Calculated minimum direct gap and electron affinity of films with (010) faces that contain nitrogen

The following table contains calculated values of the minimum direct gap and electron affinity for 11 films with (010) faces that contain nitrogen. The calculations were performed in VASP with r2SCAN. Prior to these calculations, all structures were relaxed with PBEsol.

```
crystal          crystal structure                     film  minimum direct gap (eV)  electron affinity (eV)
Y2AlGaN4(010)                   Cm                    7.0 Å                      1.9                    1.80
Sc3AlInN5(010)                  Cm                    8.9 Å                      2.0                    2.21
Sc2GaN3(010)                  Immm                    8.9 Å                      1.4                    2.82
GeSnN2(010)                   Ima2                    7.7 Å                      2.1                    3.31
YScIn2N4(010)                   Cm                    6.6 Å                      0.5                    3.63
Al5InN6(010)                  C2/m                   13.3 Å                      0.7                    3.84
AlBAsN(010)                     Cm                    6.6 Å                      1.4                    3.90
InAlN2(010)                 Pna2_1                    6.6 Å                      1.7                    4.06
MgCd3Ge4N8(010)                  –  14 Å, Mg at the surface                      1.5                    4.23
ZnGeN2(010)                 P2_1/c                   15.9 Å                      1.8                    4.23
SiGeN2O(010)                    Cm                    8.9 Å                      2.5                    4.39
```

Of the crystals in the table, SiGeN2O(010) has the largest minimum direct gap, at 2.5 eV, and YScIn2N4(010) has the smallest, at 0.5 eV. No clear relation between electron affinity and minimum direct gap is apparent in this table. A mean minimum direct gap of 2.0 eV is obtained for the 4 crystals that contain germanium, against 1.4 eV for all others.